This table covers 10 crystals of space group P3m1 that contain boron. For each one it gives the density, formation energy, lattice parameter a and band gap. We calculated these with r2SCAN, using GPAW 26.7.0.

| crystal | density (g/cm³) | formation energy (eV/atom) | a (Å) | band gap (eV) |
|---|---|---|---|---|
| TaGe2B | 8.180 | 0.27 | 3.78 | 0.000 |
| AlBSb2 | 4.963 | 0.22 | 4.00 | 0.000 |
| B3PN2 | 3.292 | -0.55 | 2.78 | 0.000 |
| VGe2B | 5.625 | 0.33 | 3.63 | 0.000 |
| InBP2 | 4.292 | 0.07 | 3.64 | 0.000 |
| GaBP2 | 3.698 | -0.19 | 3.52 | 0.585 |
| AlBP2 | 2.587 | -0.31 | 3.51 | 0.793 |
| Sc2InBN4 | 4.405 | -0.85 | 3.38 | 1.276 |
| GaBN2 | 5.104 | -0.50 | 2.91 | 3.643 |
| Al5BN6 | 3.260 | -1.38 | 3.04 | 4.702 |

The lattice parameter a is largest for AlBSb2, at 4.00 Å. It is smallest for B3PN2, at 2.78 Å. In most cases, a larger lattice parameter a goes with a higher formation energy. There may be exceptions.

AlBSb2 does not fit the trend when compared with VGe2B. It has the larger lattice parameter a of the two (4.00 Å and 3.63 Å). However, its formation energy is lower (0.22 eV/atom and 0.33 eV/atom). We can follow one element down its group: AlBP2 3.51 Å, GaBP2 3.52 Å, InBP2 3.64 Å. The lattice parameter a grows from each crystal to the next. 4 crystals in the table contain nitrogen. Their mean lattice parameter a is 3.03 Å. The other crystals have a mean lattice parameter a of 3.68 Å.